Below are volume per atom and density of states near the Fermi level of 17 crystals that contain nitrogen, calculated with r2SCAN using VASP. Mean atomic mass comes straight from the formula, not from the calculations.

```
crystal    structure  volume per atom (Å³)  mean atomic mass (u)  DOS within 0.2 eV of the Fermi level (states/eV per atom)
Ti2Mo2CN       I-4m2                12.660                 52.28                                                       0.80
Mo2N        I4_1/amd                11.986                 68.64                                                       0.66
TiNbVN3         P3m1                 9.638                 38.96                                                       0.55
NbBrN         Pmn2_1                22.734                 62.27                                                       0.42
HfW2CN2         P3m1                10.790                 97.70                                                       0.42
HfTaN2        P4/mmm                11.051                 96.86                                                       0.38
Zr2HfTiN4       C2/m                11.342                 58.10                                                       0.36
Zr4HfCN4         R3m                12.175                 61.14                                                       0.32
CrN        rock salt                 9.206                 33.00                                                       0.29
Nb2AlN      P6_3/mmc                13.924                 56.70                                                       0.26
Zr3HfCN3        P3m1                12.190                 63.27                                                       0.26
BaNa2BrN      P4/mmm                25.485                 55.44                                                       0.25
ZrTaNb2N4      P-6m2                10.952                 64.25                                                       0.23
TaNbN2          Pmma                10.647                 75.47                                                       0.16
Ta2NbN3        P-62m                11.414                 82.80                                                       0.11
InN          WC type                13.131                 64.41                                                       0.10
Al3AsN2        I-4m2                13.646                 30.65                                                       0.05
```

The volume per atom ranges from 9.206 Å³ for CrN to 25.485 Å³ for BaNa2BrN. I see no consistent link between the mean atomic mass and the volume per atom in these data. The mean atomic mass of NbBrN and Zr4HfCN4 is nearly the same, 62.27 u vs 61.14 u, while the volume per atom is 22.734 Å³ vs 12.175 Å³.